I calculated the mean nearest-neighbour distance, density and minimum direct gap of 8 crystals that contain niobium with AM05, using SIESTA, and collect the results in the table below. The mean atomic mass follows from the formula and does not depend on the calculations.

| crystal | mean nearest-neighbour distance (Å) | density (g/cm³) | mean atomic mass (u) | minimum direct gap (eV) |
|---|---|---|---|---|
| NbCu3S4 (P-43m) | 2.326 | 4.167 | 51.5 | 2.146 |
| Ba2YNbO6 (Fm-3m) | 2.218 | 6.094 | 55.2 | 2.914 |
| KCaZrNbO6 (F-43m) | 2.164 | 4.498 | 35.9 | 2.245 |
| Ba2NbAlO6 (Fm-3m) | 2.144 | 6.457 | 49.1 | 2.970 |
| RbNbO3 (Amm2) | 2.086 | 5.560 | 45.3 | 2.885 |
| KNbO3 (R3m) | 2.078 | 4.635 | 36.0 | 2.930 |
| LuNbO4 (P2/c) | 1.965 | 7.840 | 55.3 | 3.449 |
| Li2NbSbO6 (Amm2) | 1.915 | 3.675 | 32.5 | 1.273 |

As a rule, though not without exception, a crystal with a higher density also has a larger minimum direct gap here. The trend breaks down for Ba2YNbO6 relative to KNbO3. Its density is higher, at 6.094 g/cm³ against 4.635 g/cm³, but its minimum direct gap is smaller, at 2.914 eV against 2.930 eV.